Calculated maximum zone-centre phonon frequency without LO shift, volume per atom and formation energy of crystals that contain hafnium

The table below lists the maximum zone-centre phonon frequency without LO shift, volume per atom and formation energy I have calculated so far for 14 crystals that contain hafnium, using SevenNet-0 in SevenNet 0.13.0.

\begin{tabular}{lrrr}
\hline
crystal & max. phonon at Γ, no LO shift (cm⁻¹) & volume per atom (Å³) & formation energy (eV/atom) \\
\hline
HfTiMoN3 (Imm2) & 473 & 10.5 & -1.2689 \\
HfTaNbN3 (Imm2) & 463 & 11.3 & -1.2445 \\
MgHf2Ti (Pmm2) & 211 & 21.0 & 0.1196 \\
ZrHfN2 (C2) & 499 & 12.0 & -1.7534 \\
Mg2HfNbO6 (P4/mmm) & 709 & 13.3 & -2.3636 \\
SrSc2HfO6 (P4/mmm) & 827 & 12.8 & -2.8812 \\
SrLa2Hf3O9 (P-3m1) & 657 & 14.2 & -3.2497 \\
BaHfGa2O6 (I-42m) & 654 & 12.0 & -2.3548 \\
HfCoSi (half-Heusler) & 269 & 16.0 & -0.7198 \\
BaSr2Hf3O9 (P-3m1) & 795 & 14.4 & -3.4062 \\
HfO2 (fluorite) & 585 & 10.9 & -3.5092 \\
Hf2AlN (R-3m) & 417 & 15.9 & -1.1267 \\
ZrHfSnS6 (P3m1) & 279 & 21.1 & -1.0008 \\
SrHfRu2O6 (Fm-3m) & 707 & 12.1 & -1.3906 \\
\hline
\end{tabular}

I see a general tendency for a higher formation energy to go with a lower maximum zone-centre phonon frequency without LO shift. The trend does not hold for Mg2HfNbO6 and HfO2. Although the formation energy of Mg2HfNbO6 is higher (-2.3636 eV/atom compared with -3.5092 eV/atom), its maximum zone-centre phonon frequency without LO shift of 709 cm⁻¹ is higher than the 585 cm⁻¹ of HfO2. Of the crystals in the table, MgHf2Ti has the highest formation energy (0.1196 eV/atom) and HfO2 the lowest formation energy (-3.5092 eV/atom). These results do not establish that all of the crystals can be made. Some of them exist so far only on paper.